Calculations with MACE-MPA-0 in MACE have now been completed for 9 point defects in crystals that contain selenium, and the table presents the resulting distance to the site's neighbours and change in volume per atom.

```
crystal,crystal structure,defect,mean distance to neighbours (Å),change in volume (%)
CdAg2SnSeS3,Cm,"Co-doped, cell of 32 atoms",2.34,-2.0
Bi2SeO2,I4/mmm,10% Ru,2.54,-0.9
CdSe,wurtzite,"W-doped, cell of 36 atoms",2.46,-0.6
ScCuSe2,I-42d,25% Cd,2.67,0.6
Zn2GaCuSe4,R3m,"12.5% Al, +1% biaxial strain in the (0001) plane",2.46,0.8
Ga2CdSe4,I-4,"Hg-doped, cell of 35 atoms",2.70,1.2
GaCuSe2,I-42d,"Ag-doped, cell of 32 atoms",2.61,1.6
Ti2SeS,Imm2,25% Te,2.67,3.3
Cd5Te3Se2,I-4m2,20% Sb,3.11,5.0
```

At the upper end of the range, Cd5Te3Se2 with 20% Sb reaches a change in volume per atom of 5.0 %. At the lower end stands Co-doped CdAg2SnSeS3, with -2.0 %. The table shows a tendency for change in volume per atom and distance to the site's neighbours to increase together, though not without exceptions. One departure from the trend concerns Zn2GaCuSe4 with 12.5% Al and Bi2SeO2 with 10% Ru. With a change in volume per atom of 0.8 %, Zn2GaCuSe4 with 12.5% Al lies above Bi2SeO2 with 10% Ru at -0.9 %, but its distance to the site's neighbours, 2.46 Å, is smaller than that of Bi2SeO2 with 10% Ru, 2.54 Å.